Point defects in crystals that contain oxygen: calculated maximum atomic spin moment and maximum gap near the Fermi level

The maximum atomic spin moment and maximum gap near the Fermi level shown here for 9 point defects in crystals that contain oxygen were not measured but calculated, with HSE06@PBE as implemented in GPAW 26.7.0. The atomic positions and cell shapes were taken from an earlier relaxation with PBEsol.

```
crystal    crystal structure                                      defect  max. spin moment of an atom (μB)  max. gap near the Fermi level (eV)
Cd3TeO6               P2_1/c                                     4.17% N                               0.3                                 1.7
YNbO4                   P2/c                                     12.5% N                               0.2                                 2.2
HfO2                  P2_1/c                                     12.5% N                               0.3                                 2.4
ZnCdW2O8                  P2            H interstitial, cell of 25 atoms                               0.6                                 3.3
ZrHfGe2O8                I-4  Ge vacancy (site 1 of 2), cell of 23 atoms                               0.4                                 3.4
SiO2                  P3_221                   N-doped, cell of 27 atoms                               0.3                                 3.7
Al2O3                   C2/m                                     5.56% F                               0.1                                 4.0
LaYO3                   P3m1                                      25% Zr                               0.2                                 4.0
LaOF                  P4/nmm           La interstitial, cell of 25 atoms                               0.3                                 4.2
```

The largest maximum gap near the Fermi level in the table was found for the La interstitial in LaOF (4.2 eV), the smallest for Cd3TeO6 with 4.17% N (1.7 eV). No clear relation between the maximum gap near the Fermi level and the maximum atomic spin moment was evident in this table.